Using GPAW with HSE06@PBE, the ionisation energy, band gap and electron affinity were computed for 9 sheets that contain nitrogen. The table below summarises the results. Prior to these calculations, PBE had been used to relax the crystal structures.

```
crystal  ionisation energy (eV)  band gap (eV)  electron affinity (eV)
Ge2BrN                     5.14          1.216                    3.92
SnBrN                      7.05          2.201                    4.85
ZrBrN                      7.11          3.094                    4.01
GaN                        6.21          3.407                    2.80
Al2NCl                     5.99          3.436                    2.55
AlN                        6.23          4.048                    2.18
Al3BN4                     6.22          4.127                    2.10
AlBN2                      6.29          4.595                    1.69
BN                         6.64          5.650                    0.99
```

The band gap ranged from 1.216 eV for Ge2BrN to 5.650 eV for BN. A smaller electron affinity was usually found in the crystals whose band gap was larger. Compared with Ge2BrN, SnBrN had a larger band gap, 2.201 eV against 1.216 eV, and yet a larger electron affinity, 4.85 eV against 3.92 eV, contrary to the tendency. Averaged over the 3 crystals that contain bromine, the band gap was 2.170 eV, and over the remaining ones 4.210 eV.